### Computed effective electron mass and band gap across crystals that contain lead

We ran PBE calculations in Quantum ESPRESSO 7.5 for 9 crystals that contain lead. The table gives the resulting effective electron mass and band gap for each of them. The crystal structures were relaxed beforehand with PBEsol.

| crystal | electron mass (mₑ) | band gap (eV) |
|---|---|---|
| ZrTiPb2O6 (R3m) | 1.24 | 2.6 |
| HfTiPb2O6 (R3m) | 1.21 | 2.6 |
| La2PbS4 (I-42d) | 0.57 | 2.2 |
| CdSnPbCl6 (P312) | 0.38 | 1.8 |
| Zn4PbSe5 (R3m) | 0.92 | 0.7 |
| CdPb3Se4 (R-3m) | 0.13 | 0.4 |
| BaSrPb2O6 (Imm2) | 0.47 | 0.4 |
| Pb3TeSeS (I4mm) | 0.43 | 0.3 |
| CdPb3Te4 (R-3m) | 0.13 | 0.3 |

For the 3 entries that contain cadmium, the mean effective electron mass comes to 0.21 mₑ, while the remaining crystals average 0.81 mₑ. The effective electron mass and the band gap follow each other fairly well. A larger effective electron mass usually means a larger band gap. Compare BaSrPb2O6 with CdSnPbCl6: the effective electron mass is larger for BaSrPb2O6 (0.47 mₑ against 0.38 mₑ), while the band gap is smaller (0.4 eV against 1.8 eV). As is usual for PBE, the band gaps here are likely smaller than measured ones.